### Single layers and their effective hole mass and minimum direct gap

We calculated the effective hole mass and minimum direct gap of 8 single layers. The method was PBE. The calculations ran in GPAW.

| crystal | hole mass (mₑ) | minimum direct gap (eV) |
|---|---|---|
| ScSnSbTe4 | 0.198 | 0.609 |
| ScGeSbTe4 | 0.285 | 0.743 |
| Sc3BiTe4Se2 | 0.461 | 0.760 |
| AuBr | 0.546 | 2.081 |
| ZrTiPt2S8 | 0.605 | 0.682 |
| AlInCdS4 | 0.719 | 0.941 |
| MgCdBr4 | 0.932 | 3.437 |
| PbBr2 | 2.271 | 3.151 |

No crystal in the table has an effective hole mass above that of PbBr2, which is 2.271 mₑ. No crystal has one below that of ScSnSbTe4, which is 0.198 mₑ. The effective hole mass and the minimum direct gap tend to rise together. There may be exceptions.

The tendency does not hold for ZrTiPt2S8 and Sc3BiTe4Se2. The effective hole mass of ZrTiPt2S8 is 0.605 mₑ, that of Sc3BiTe4Se2 is 0.461 mₑ. The minimum direct gap of ZrTiPt2S8 is 0.682 eV, that of Sc3BiTe4Se2 is 0.760 eV, so it is smaller for ZrTiPt2S8. The mean effective hole mass is 1.250 mₑ for the 3 crystals that contain bromine. It is 0.454 mₑ for the others.